**Ionisation energy and band gap computed for films with (110) faces**

Here are 8 films with (110) faces. For each I give the ionisation energy and band gap as I calculated them at the LAK level with VASP 6.6.1. I should mention that the geometries were relaxed beforehand with r2SCAN.

| crystal | crystal structure | film | ionisation energy (eV) | band gap (eV) |
|---|---|---|---|---|
| TiCoBi(110) | half-Heusler | 10.5 Å | 4.249 | 0.384 |
| BAs(110) | zinc blende | 6.8 Å | 5.567 | 0.914 |
| CaC2(110) | I4/mmm | 16.2 Å | 5.247 | 1.937 |
| TiO2(110) | I4_1/amd | 4.0 Å | 6.369 | 2.359 |
| ZnTe(110) | zinc blende | 8.6 Å | 5.395 | 2.390 |
| ZnS(110) | zinc blende | 15.4 Å | 6.458 | 3.243 |
| AlN(110) | zinc blende | 15.5 Å | 5.849 | 3.295 |
| TaAlO4(110) | I4_1md | 6.9 Å | 8.364 | 4.056 |

TaAlO4(110) comes out on top in ionisation energy at 8.364 eV, while TiCoBi(110) sits at the bottom with 4.249 eV. As far as I can see, band gap and ionisation energy tend to rise together here. An exception I noticed is CaC2(110): its band gap of 1.937 eV is above the 0.914 eV of BAs(110), but its ionisation energy, 5.247 eV, is lower than the 5.567 eV I get for BAs(110).